# Results for point defects in crystals that contain tantalum: defect formation energy and outward shift of the neighbours

Listed below are 18 point defects in crystals that contain tantalum together with their defect formation energy and outward shift of the neighbours. Each value comes from a calculation with PBE in the unnamed code.

| crystal | crystal structure | defect | defect formation energy (eV) | mean outward shift of neighbours (Å) |
|---|---|---|---|---|
| TaNbC | C2/m | Ta-on-Nb antisite, +1.5% biaxial strain in the (11-20) plane, cell of 24 atoms | -0.159 | 0.0 |
| HfTa2Nb2C5 | R3m | C vacancy (next to 3 Nb and 3 Ta), cell of 29 atoms | -0.102 | 0.1 |
| TaSiC2 | P6_3mc | Si-on-Ta antisite, cell of 32 atoms | -0.027 | -0.2 |
| Ta2Nb3N5 | P-6m2 | Nb-on-Ta antisite, cell of 40 atoms | -0.011 | 0.0 |
| TiTa2NbC4 | R3m | Nb-on-Ta antisite (site 2 of 2), cell of 32 atoms | 0.132 | 0.0 |
| TaSi3Ge2C2 | Pm | Si-on-Ge antisite (2-fold site), cell of 32 atoms | 0.162 | -0.1 |
| Ta3Ge | Pm-3n | Ge-on-Ta antisite, cell of 32 atoms | 0.689 | 0.0 |
| TaNb3C3 | R3m | C vacancy (site 1 of 3), +1.5% biaxial strain in the (0001) plane, cell of 27 atoms | 1.799 | 0.0 |
| TaNbMoSi6 | P2 | Nb-on-Si antisite (next to 1 Mo, 3 Nb, 9 Si and 1 Ta), cell of 36 atoms | 1.875 | 0.0 |
| TaNbN2 | Amm2 | Ta vacancy, +3% biaxial strain in the (11-20) plane, cell of 31 atoms | 1.900 | 0.1 |
| TaNb3P4 | Pm | Nb vacancy (site 2 of 3), cell of 31 atoms | 2.258 | -0.5 |
| Ta6In5 | P6_3/mmc | In vacancy (next to 8 Ta), cell of 43 atoms | 2.508 | -0.4 |
| TaW3Si8 | I4/mmm | Si vacancy (next to 5 Si, 2 Ta and 3 W), cell of 23 atoms | 2.640 | 0.0 |
| TiTaMo4 | Amm2 | Mo vacancy (next to 4 Mo, 2 Ta and 2 Ti), cell of 35 atoms | 3.052 | 0.0 |
| Ta2VN3 | P3 | V vacancy (3-fold site), cell of 35 atoms | 4.353 | 0.1 |
| HfTaC2 | R-3m | Ta vacancy, cell of 27 atoms | 6.049 | 0.1 |
| LaScTa2O8 | Cm | O vacancy (site 4 of 8), cell of 23 atoms | 6.327 | -0.2 |
| YTaO4 | P2_1 | Y vacancy, cell of 23 atoms | 12.108 | 0.2 |

The highest defect formation energy in the table belongs to the Y vacancy in YTaO4 (12.108 eV), and the lowest belongs to the Ta-on-Nb antisite in TaNbC (-0.159 eV). The outward shift of the neighbours does not follow the defect formation energy in any clear way across this set. Taking the 8 crystals that contain niobium as one group, their mean defect formation energy is 0.962 eV. The remaining crystals have a mean of 3.786 eV.

The energies listed assume neutral defects and atoms exchanged with the pure elements.